# Results for crystals of the WC type: Fermi velocity and density of states near the Fermi level

For 9 crystals of the WC type, the Fermi velocity and density of states near the Fermi level were calculated with revTPSS, using VASP, and are summarised in the table. All calculations were performed on structures relaxed with PBEsol. Mean atomic masses were determined from the formulae and are not outputs of the calculations.

```
crystal  mean atomic mass (u)  mean Fermi velocity (×10⁵ m/s)  DOS within 0.2 eV of the Fermi level (states/eV per atom)
TiCo                       53                             2.2                                                       1.37
CoPt                      127                             4.0                                                       0.93
TiCu                       56                             3.0                                                       1.06
MoP                        63                             6.4                                                       0.38
CoPd                       83                             3.6                                                       0.95
SnC                        65                             8.2                                                       0.45
CoAg                       83                             4.8                                                       0.65
MoN                        55                             6.5                                                       0.53
CoCu                       61                             4.1                                                       0.74
```

The highest density of states near the Fermi level in the table is found for TiCo (1.37 states/eV per atom), the lowest for MoP (0.38 states/eV per atom). The density of states near the Fermi level and the Fermi velocity tend to move in opposite directions, a higher density of states near the Fermi level usually being accompanied by a lower Fermi velocity.

An exception is seen for SnC and MoP: SnC has the higher density of states near the Fermi level of the two (0.45 states/eV per atom against 0.38 states/eV per atom), yet its Fermi velocity is higher (8.2 ×10⁵ m/s against 6.4 ×10⁵ m/s). Among the 5 crystals that contain cobalt, the density of states near the Fermi level averages 0.93 states/eV per atom, against 0.60 states/eV per atom among the others.